Calculations with PBEsol in GPAW 26.7.0 supplied the maximum shift of a host atom and defect formation energy of the 9 point defects in crystals that contain sulfur shown in the table.

| crystal | crystal structure | defect | max. shift of a host atom (Å) | defect formation energy (eV) |
|---|---|---|---|---|
| ZnS | zinc blende | Zn vacancy, cell of 31 atoms | 0.08 | 2.43 |
| MnS | R-3m | Mn vacancy, cell of 27 atoms | 0.15 | -0.53 |
| FeS2 | Pnnm | S vacancy, cell of 23 atoms | 0.20 | 2.38 |
| Nb2PdS6 | – | S vacancy (site 2 of 3), sheet, cell of 26 atoms | 0.22 | 2.04 |
| MnCd4S5 | R3m | Cd vacancy (site 4 of 4), cell of 29 atoms | 0.25 | 2.94 |
| PbS | rock salt | F interstitial, cell of 33 atoms | 0.27 | -1.86 |
| GaS | – | S vacancy, sheet, cell of 35 atoms | 0.29 | 2.81 |
| RuS2 | Pa-3 | S vacancy, cell of 23 atoms | 0.30 | 2.94 |
| Sn4Se3S5 | Cm | Se vacancy (site 2 of 3), cell of 23 atoms | 0.55 | 1.26 |

The maximum shift of a host atom does not follow the defect formation energy in any evident manner here. All defects are treated as neutral. Their energies are given for exchange of atoms with the pure elements.